# Volume per atom, density and formation energy for a set of crystals that contain selenium

I calculated the volume per atom, density and formation energy of 7 crystals that contain selenium with PBEsol, using VASP, and collected the results in the table below. The mean atomic mass is not a result of the calculations. It follows directly from each formula.

```
crystal              volume per atom (Å³)  density (g/cm³)  mean atomic mass (u)  formation energy (eV/atom)
MnZnCdSe3 (Imm2)                     24.9              5.2                    78                       -0.47
MgCd2Te2Se (P3m1)                    31.6              5.1                    97                       -0.60
Sn2Pb2TeSe2S (Pmmm)                  27.9              7.2                   121                       -0.43
Cd2TeSe (P-3m1)                      24.7              7.3                   108                       -0.35
InAgSe2 (Amm2)                       27.5              5.7                    95                       -0.30
MgCuAgSiSe4 (I-4)                    23.0              4.9                    67                       -0.50
NiAsSe (Immm)                        17.7              6.7                    71                       -0.11
```

Crystals with a higher formation energy mostly have a higher density as well. Compare InAgSe2 with Sn2Pb2TeSe2S. With -0.30 eV/atom against -0.43 eV/atom, InAgSe2 has a higher formation energy, yet its density of 5.7 g/cm³ is lower than the 7.2 g/cm³ of Sn2Pb2TeSe2S. NiAsSe is a further exception when compared with Cd2TeSe. Its formation energy of -0.11 eV/atom is higher than the -0.35 eV/atom of Cd2TeSe, and still its density of 6.7 g/cm³ is lower than the 7.3 g/cm³ of Cd2TeSe. I find the highest density for Cd2TeSe (7.3 g/cm³) and the lowest density for MgCuAgSiSe4 (4.9 g/cm³). Some of the crystals in this data set exist only on paper, and calculations like these do not show which of them can be made.